Crystals that contain germanium: density, volume per atom, shear modulus and bulk modulus

The table below gives the density, volume per atom, shear modulus and bulk modulus of 7 crystals that contain germanium, calculated with SevenNet-0 in SevenNet.

```
crystal     structure  density (g/cm³)  volume per atom (Å³)  shear modulus (GPa)  bulk modulus (GPa)
Ba2Si3Ge          P-1            4.414                  27.1                   14                40.1
Ag4GeCS6           Cm            4.063                  24.1                    4                11.0
Si3Ge2Sn         P3m1            4.098                  23.5                   24                61.8
Ir4Si3Ge           R3           13.730                  14.0                   20               223.8
CoGe        CsCl type            8.818                  12.4                   19               183.8
GeTeO4           Cmmm            6.003                  12.2                   63               169.9
Mg3In2GeO8         Cm            4.916                  12.1                   52               132.6
```

- Of the crystals listed, Ir4Si3Ge has the highest density (13.730 g/cm³) and Ag4GeCS6 the lowest density (4.063 g/cm³).
- On the whole, a higher bulk modulus goes with a higher density.
- The tendency does not hold for Si3Ge2Sn and Ba2Si3Ge. Here the crystal with the higher bulk modulus, Si3Ge2Sn (61.8 GPa against 40.1 GPa), has the lower density (4.098 g/cm³ against 4.414 g/cm³).